For 8 crystals of space group P2_13, the following table gives the minimum optical phonon frequency and Young's modulus as calculated with PBEsol in GPAW 26.7.0.

\begin{tabular}{lrr}
\hline
crystal & min. optical phonon at Γ (cm⁻¹) & Young's modulus (GPa) \\
\hline
FeSi & 210.63 & 364.8 \\
CoSi & 201.22 & 322.6 \\
RuSi & 161.55 & 283.8 \\
OsSi & 119.20 & 232.6 \\
CoGe & 143.99 & 228.6 \\
HfSO & 103.98 & 160.8 \\
OsPb & 38.57 & 88.7 \\
SnSO & 103.96 & 58.6 \\
\hline
\end{tabular}

As a rule of thumb, the Young's modulus tends to be higher where the minimum optical phonon frequency is higher. There are exceptions. Not every crystal fits, though. CoGe has a higher minimum optical phonon frequency than OsSi (143.99 cm⁻¹ against 119.20 cm⁻¹), yet a lower Young's modulus (228.6 GPa against 232.6 GPa).

The Young's modulus ranges from 58.6 GPa for SnSO up to 364.8 GPa for FeSi. The 4 crystals that contain silicon have a mean Young's modulus of 300.9 GPa. The others average 134.2 GPa.